## Table of shear modulus and elastic constant C11 for crystals that contain aluminium

The shear modulus and elastic constant C11 in this table rest on calculations with EAM in LAMMPS and cover 20 crystals that contain aluminium. Unlike the other columns, the mean atomic mass follows directly from the formula, not from the calculations.

| crystal | mean atomic mass (u) | shear modulus (GPa) | C11 (GPa) |
|---|---|---|---|
| TiAlCu (P3m1) | 46.13 | 32.92 | 148 |
| AlCoCu2 (R3m) | 53.25 | 28.86 | 136 |
| Al5Ag2 (R-3m) | 50.09 | 28.02 | 126 |
| AlFeCo2 (Heusler) | 50.17 | 65.32 | 220 |
| AlNiCu2 (P3m1) | 53.19 | 27.76 | 106 |
| Al4Pt (I4/m) | 60.60 | 45.63 | 194 |
| Al3Cu (Cu3Au type) | 36.12 | 39.93 | 142 |
| Al7Ag (R-3m) | 37.09 | 27.17 | 123 |
| TiAlAg (P3m1) | 60.91 | 22.77 | 135 |
| AlFeCu3Pd3 (P-4m2) | 74.09 | 37.05 | 163 |
| AlCoPt2 (R3m) | 119.02 | 60.64 | 308 |
| AlFe2Co3 (P4/mmm) | 52.58 | 62.70 | 196 |
| AlPtW6 (Pm-3) | 165.64 | 126.09 | 510 |
| Al2CoNi (I4/mmm) | 42.90 | 89.70 | 292 |
| Al4NiPt (I422) | 60.28 | 7.73 | 61 |
| Al9CuAg2 (P4/mmm) | 43.51 | 31.42 | 134 |
| Al5Ni2 (R-3m) | 36.04 | 49.37 | 184 |
| AlFeCo3Pd3 (P-4m2) | 72.36 | 50.09 | 193 |
| AlCu2Pt (P-3m1) | 87.29 | 24.52 | 166 |
| TaAl10Cu (R-3) | 42.86 | 23.28 | 132 |

No crystal here exceeds AlPtW6 in shear modulus (126.09 GPa), and none falls below Al4NiPt (7.73 GPa). As a rule, the elastic constant C11 is higher where the shear modulus is higher, with some exceptions. Against the trend, the elastic constant C11 of Al9CuAg2 is lower than that of AlCu2Pt, 134 GPa against 166 GPa, although its shear modulus is higher, 31.42 GPa against 24.52 GPa. Likewise, AlNiCu2 has a higher shear modulus than TiAlAg (27.76 GPa against 22.77 GPa) and still a lower elastic constant C11 (106 GPa against 135 GPa).